## Values of Drude plasma energy and Debye temperature in crystals of space group P4/mmm that contain cobalt

We computed the Drude plasma energy and Debye temperature of 11 crystals of space group P4/mmm that contain cobalt at the PBEsol level in the unnamed plane-wave code, and the table gathers the values.

| crystal | Drude plasma energy (eV) | elastic Debye temperature (K) |
|---|---|---|
| AlCo2Mo | 4.686 | 599.54 |
| In2Co | 5.155 | 312.26 |
| Al2CoRu | 5.167 | 577.86 |
| TaCo2Ru | 5.270 | 467.53 |
| CoNiSn2 | 4.714 | 206.30 |
| TaCo2Rh | 4.627 | 485.54 |
| NbAlCo2 | 5.304 | 509.77 |
| TaCo2Ir | 4.532 | 456.95 |
| CoAuSn4 | 5.013 | 196.42 |
| AlCo2W | 4.731 | 515.95 |
| Al3Co2Ag | 4.435 | 454.66 |

In this table, the Debye temperature shows no clear dependence on the Drude plasma energy. NbAlCo2 has the highest Drude plasma energy in the table, at 5.304 eV, and Al3Co2Ag has the lowest Drude plasma energy, at 4.435 eV. For CoNiSn2 and AlCo2W the Drude plasma energy is nearly the same, 4.714 eV and 4.731 eV, whereas the Debye temperature differs clearly: 206.30 K for CoNiSn2 and 515.95 K for AlCo2W.